# Calculated Debye temperature and bulk modulus of crystals of space group P-4m2

We calculate the Debye temperature and bulk modulus of 13 crystals of space group P-4m2 with SevenNet-l3i5, using SevenNet, and collect the results in the table below.

\begin{tabular}{lrr}
\hline
crystal & elastic Debye temperature (K) & bulk modulus (GPa) \\
\hline
Ba3Sr3GaBiO2 & 171 & 29 \\
In3AgP2Te2 & 201 & 43 \\
CdSnAs2 & 190 & 48 \\
Ge3Pb & 164 & 50 \\
SiGe2Pb & 205 & 64 \\
MnBeSe2 & 291 & 70 \\
Th2AsPTe2 & 185 & 72 \\
In2AsN & 221 & 74 \\
Si2GeC & 464 & 108 \\
Gd2O3 & 315 & 111 \\
MnCoNi3Pd3 & 369 & 178 \\
MnFeCo3Ni3 & 472 & 196 \\
NbGa2W5 & 288 & 239 \\
\hline
\end{tabular}

In general, a higher bulk modulus goes with a higher Debye temperature in this table. NbGa2W5 and Si2GeC go against the tendency. The bulk modulus of NbGa2W5 is higher (239 GPa, compared with 108 GPa), and still its Debye temperature is lower: 288 K compared with 464 K.